**Calculated maximum zone-centre phonon frequency without LO shift, minimum optical phonon frequency, mean nearest-neighbour distance and density for crystals of space group Pnma that contain oxygen**

For this report, 10 crystals of space group Pnma that contain oxygen were studied. Their maximum zone-centre phonon frequency without LO shift, minimum optical phonon frequency, mean nearest-neighbour distance and density, as calculated with SevenNet-l3i5 in SevenNet 0.13.0, are shown in the table.

| crystal | max. phonon at Γ, no LO shift (cm⁻¹) | min. optical phonon at Γ (cm⁻¹) | mean nearest-neighbour distance (Å) | density (g/cm³) |
|---|---|---|---|---|
| LuCrO3 | 670.0 | 66.8 | 2.05 | 8.33 |
| LaCrO3 | 701.4 | 82.6 | 2.10 | 6.45 |
| YCrO3 | 666.7 | 95.4 | 2.07 | 5.49 |
| WSbO5 | 962.2 | -110.5 | 1.94 | 5.18 |
| WAsO5 | 1010.7 | -477.1 | 1.76 | 5.01 |
| HfSeO5 | 966.2 | -57.7 | 1.73 | 4.55 |
| Sc2SnO5 | 834.3 | 37.3 | 1.98 | 3.88 |
| VSeO5 | 975.3 | -356.5 | 1.70 | 3.37 |
| ZrSO5 | 1166.0 | -45.1 | 1.61 | 2.90 |
| Li2HIO | 3546.8 | 33.0 | 1.71 | 2.64 |

Of the crystals in the table, YCrO3 has the highest minimum optical phonon frequency, at 95.4 cm⁻¹, and WAsO5 has the lowest minimum optical phonon frequency, at -477.1 cm⁻¹. There is a general tendency for the mean nearest-neighbour distance and the minimum optical phonon frequency to rise together, so a larger mean nearest-neighbour distance usually comes with a higher minimum optical phonon frequency. WAsO5 and ZrSO5 go against this tendency. WAsO5 has the larger mean nearest-neighbour distance of the two (1.76 Å against 1.61 Å), but its minimum optical phonon frequency (-477.1 cm⁻¹) is lower than that of ZrSO5 (-45.1 cm⁻¹). Taking only the 3 crystals that contain chromium, the mean minimum optical phonon frequency comes out as 81.6 cm⁻¹, compared with -139.5 cm⁻¹ for the remaining ones. It is worth explaining the negative values in the phonon table. They are imaginary frequencies, and an imaginary frequency indicates that the structure is unstable in its current form.